Listed below are 6 crystals of space group R-3m together with their mean nearest-neighbour distance, band gap and effective electron mass. The values come from r2SCAN calculations performed in GPAW.

```
crystal	mean nearest-neighbour distance (Å)	band gap (eV)	electron mass (mₑ)
NaBiSe2	2.98	1.445	0.198
InTlS2	2.79	0.938	0.255
NaTlO2	2.34	1.080	0.258
NaScO2	2.21	4.607	1.157
LiCoO2	1.97	1.879	1.613
K2CaC2O6	1.66	5.136	0.855
```

The band gaps range from 0.938 eV for InTlS2 to 5.136 eV for K2CaC2O6. A larger mean nearest-neighbour distance usually goes with a smaller band gap in this table. A case that does not fit is the comparison of NaBiSe2 (mean nearest-neighbour distance 2.98 Å, band gap 1.445 eV) with InTlS2 (mean nearest-neighbour distance 2.79 Å, band gap 0.938 eV), where the larger mean nearest-neighbour distance is accompanied by a larger band gap.